For 9 crystals of space group P-42m, the lattice parameter a, formation energy, elastic constant C33 and density were calculated with CP2K at the LDA level. The results are given in the table.

| crystal | a (Å) | formation energy (eV/atom) | C33 (GPa) | density (g/cm³) |
|---|---|---|---|---|
| Al2HgTe4 | 5.908 | -0.377 | 50.7 | 5.9 |
| Ga4SbAsP2 | 5.617 | -0.283 | 120.1 | 5.0 |
| CaCdHg6S8 | 5.864 | -0.532 | 72.1 | 6.6 |
| Al4SbAsP2 | 5.644 | -0.443 | 113.7 | 3.4 |
| Ga2InSbN4 | 4.744 | -0.104 | 216.1 | 6.5 |
| Al4Bi2SbAs | 6.060 | -0.138 | 84.5 | 5.4 |
| In4SbAsP2 | 6.042 | -0.156 | 85.3 | 5.4 |
| ZnAl2Te4 | 5.848 | -0.455 | 63.7 | 5.1 |
| Si5GeSn2 | 5.665 | 0.112 | 129.1 | 4.1 |

Crystals with a larger lattice parameter a tend to have a lower elastic constant C33. In4SbAsP2 goes against this: its lattice parameter a is larger than that of ZnAl2Te4 (6.042 Å against 5.848 Å), yet its elastic constant C33 is higher (85.3 GPa against 63.7 GPa).